### Density, mean nearest-neighbour distance, product of resistivity and mean free path and c-axis Drude plasma energy across crystals that contain nickel

What the table holds is the density, mean nearest-neighbour distance, product of resistivity and mean free path and c-axis Drude plasma energy of 10 crystals that contain nickel, and every value comes from an r2SCAN calculation run in the unnamed code.

| crystal | density (g/cm³) | mean nearest-neighbour distance (Å) | resistivity × mean free path (×10⁻¹⁶ Ω m²) | c-axis Drude plasma energy (eV) |
|---|---|---|---|---|
| Zn3Ni (P4/mmm) | 8.243 | 2.5188 | 8.410 | 7.652 |
| NiSn (NiAs type) | 8.663 | 2.5627 | 8.448 | 5.436 |
| Al3Ni2Pt (P4/mmm) | 8.609 | 2.5150 | 8.480 | 6.214 |
| NiPdSn2 (P-3m1) | 9.021 | 2.6253 | 9.372 | 4.802 |
| NiCuSn2 (P-3m1) | 8.428 | 2.5703 | 9.538 | 5.917 |
| ZnNiCu2 (P4/mmm) | 9.061 | 2.5078 | 11.382 | 4.473 |
| Al3NiCu2 (P-3m1) | 5.932 | 2.5032 | 12.301 | 6.411 |
| Al3CoNiPt (P4mm) | 8.741 | 2.4979 | 12.515 | 5.211 |
| NbAl3Ni2 (P4/mmm) | 6.046 | 2.5343 | 12.623 | 4.920 |
| Al3NiIrRu (P4mm) | 9.336 | 2.5327 | 15.491 | 4.017 |

If we look down the density column, Al3NiIrRu has the highest density, 9.336 g/cm³, while Al3NiCu2 has the lowest density, 5.932 g/cm³. On the whole, density and c-axis Drude plasma energy pull in opposite directions, in the sense that crystals whose density is higher mostly have a lower c-axis Drude plasma energy.

Not every pair fits. With 8.609 g/cm³, Al3Ni2Pt has a higher density than NbAl3Ni2 (6.046 g/cm³), and still its c-axis Drude plasma energy of 6.214 eV is higher than that of NbAl3Ni2, 4.920 eV. Similar density doesn't mean similar c-axis Drude plasma energy, as Al3NiCu2 (5.932 g/cm³) and NbAl3Ni2 (6.046 g/cm³) show with a c-axis Drude plasma energy of 6.411 eV and 4.920 eV respectively.